We calculate the volume per atom and electronic permittivity of 6 crystals of space group Fm-3m with PBE in VASP 6.6.1 and collect the values in the table below. Unlike the other columns, the mean atomic mass follows directly from the formula.

```
crystal    mean atomic mass (u)  volume per atom (Å³)  electronic relative permittivity
Ba2ZrTiO6                    51                14.093                              5.66
Sr2LiReO6                    46                12.542                              4.88
Cs2KScH6                     36                20.733                              3.21
K2PtCl6                      54                27.812                              3.15
Cs2LiYCl6                    57                29.884                              2.88
Cs2PbF6                      65                23.731                              2.14
```

Cs2LiYCl6 has the largest volume per atom in the table, 29.884 Å³, and Sr2LiReO6 the smallest, 12.542 Å³. In most pairs of crystals, the one with the higher electronic permittivity has the smaller volume per atom. Ba2ZrTiO6 and Sr2LiReO6 go against this tendency: Ba2ZrTiO6 has the higher electronic permittivity (5.66 against 4.88), yet its volume per atom is larger (14.093 Å³ against 12.542 Å³).